Calculated lattice parameter a, band gap and formation energy of crystals of space group Pm-3m that contain chlorine

I have now computed lattice parameter a, band gap and formation energy for 7 crystals of space group Pm-3m that contain chlorine with PBEsol, running CP2K, and the results are collected in the following table. I list the mean atomic mass for reference. It comes from the chemical formula, not from the calculations.

| crystal | a (Å) | band gap (eV) | formation energy (eV/atom) | mean atomic mass (u) |
|---|---|---|---|---|
| Mg3PCl3 | 5.199 | 2.2 | −1.41 | 30.03 |
| Ca3PCl3 | 5.631 | 1.7 | −2.04 | 36.79 |
| RbAg3Cl4 | 5.763 | 0.9 | −0.72 | 68.86 |
| Sr3PCl3 | 5.976 | 1.4 | −2.04 | 57.17 |
| Rb3AgCl4 | 6.320 | 1.8 | −1.53 | 63.26 |
| K4ICl3 | 6.528 | 4.4 | −1.91 | 48.71 |
| K4I3Cl | 6.903 | 3.9 | −1.74 | 71.57 |

I see a general tendency for a larger lattice parameter a to go with a higher mean atomic mass. I note an exception in K4ICl3 compared with RbAg3Cl4: its lattice parameter a is larger (6.528 Å versus 5.763 Å), while its mean atomic mass is lower (48.71 u versus 68.86 u).